## Films that contain zinc: mean nearest-neighbour distance and surface energy

We used LAMMPS with Stillinger-Weber to calculate the mean nearest-neighbour distance and surface energy of 10 films that contain zinc. The table shows what came out.

```json
[
  {"crystal": "ZnHg2Te3(010)", "crystal structure": "Imm2", "film": "6.9 Å", "mean nearest-neighbour distance (Å)": 2.70, "surface energy (J/m²)": 0.4},
  {"crystal": "ZnCdTe2(11-20)", "crystal structure": "P3m1", "film": "6.6 Å", "mean nearest-neighbour distance (Å)": 2.68, "surface energy (J/m²)": 0.6},
  {"crystal": "ZnCdTeSe(11-20)", "crystal structure": "R3m", "film": "8.6 Å", "mean nearest-neighbour distance (Å)": 2.55, "surface energy (J/m²)": 0.7},
  {"crystal": "ZnCd3Se2S2(010)", "crystal structure": "Cm", "film": "10.4 Å", "mean nearest-neighbour distance (Å)": 2.47, "surface energy (J/m²)": 0.9},
  {"crystal": "Zn4CdSe4S(100)", "crystal structure": "Imm2", "film": "8.0 Å", "mean nearest-neighbour distance (Å)": 2.43, "surface energy (J/m²)": 0.9},
  {"crystal": "Zn2TeS(11-20)", "crystal structure": "R3m", "film": "8.2 Å", "mean nearest-neighbour distance (Å)": 2.43, "surface energy (J/m²)": 0.8},
  {"crystal": "Zn6TeSe3S2(100)", "crystal structure": "C2", "film": "11.9 Å", "mean nearest-neighbour distance (Å)": 2.41, "surface energy (J/m²)": 1.0},
  {"crystal": "Zn3Se2S(100)", "crystal structure": "Cmc2_1", "film": "5.9 Å", "mean nearest-neighbour distance (Å)": 2.39, "surface energy (J/m²)": 1.0},
  {"crystal": "Zn3CdS4(11-20)", "crystal structure": "P3m1", "film": "9.8 Å", "mean nearest-neighbour distance (Å)": 2.36, "surface energy (J/m²)": 1.1},
  {"crystal": "ZnS(110)", "crystal structure": "zinc blende", "film": "9.6 Å", "mean nearest-neighbour distance (Å)": 2.34, "surface energy (J/m²)": 1.2}
]
```

When we compare the surface energy with the mean nearest-neighbour distance, we see that a higher surface energy usually comes with a smaller mean nearest-neighbour distance. This does not hold for ZnCd3Se2S2(010) and Zn2TeS(11-20), though: the surface energy of ZnCd3Se2S2(010) is higher (0.9 J/m² compared with 0.8 J/m²), yet its mean nearest-neighbour distance is larger than that of Zn2TeS(11-20) (2.47 Å compared with 2.43 Å). Of all the crystals in the table, ZnHg2Te3(010) has the largest mean nearest-neighbour distance (2.70 Å) and ZnS(110) the smallest (2.34 Å).